**Overview of density and minimum optical phonon frequency in crystals that contain tin**

The density and minimum optical phonon frequency shown here for 9 crystals that contain tin come from r2SCAN+D3(BJ) calculations run in the unnamed plane-wave code.

| crystal | structure | density (g/cm³) | min. optical phonon at Γ (cm⁻¹) |
|---|---|---|---|
| NbSn3S8 | P-3m1 | 4.3 | -73.65 |
| SnBr2F2 | Cmmm | 3.8 | 58.25 |
| SnS2 | Fd-3m | 4.4 | 63.13 |
| SnSeS | P2/m | 5.1 | 69.16 |
| SnO2 | P4_2/mnm | 6.9 | 112.72 |
| SnSe2 | CdI2 type | 5.8 | 122.65 |
| SnO2 | Pbcn | 7.1 | 144.80 |
| SnS2 | CdI2 type | 4.4 | 209.38 |
| SnO2 | CdI2 type | 6.3 | 419.49 |

Where the minimum optical phonon frequency is higher, the density tends to be higher too. Compared with SnO2 (P4_2/mnm), SnS2 (CdI2 type) has the higher minimum optical phonon frequency (209.38 cm⁻¹ against 112.72 cm⁻¹), yet its density, at 4.4 g/cm³ against 6.9 g/cm³, is lower. Negative entries in the frequency table below should be read as imaginary frequencies. Where they occur, the structure is not stable in this form.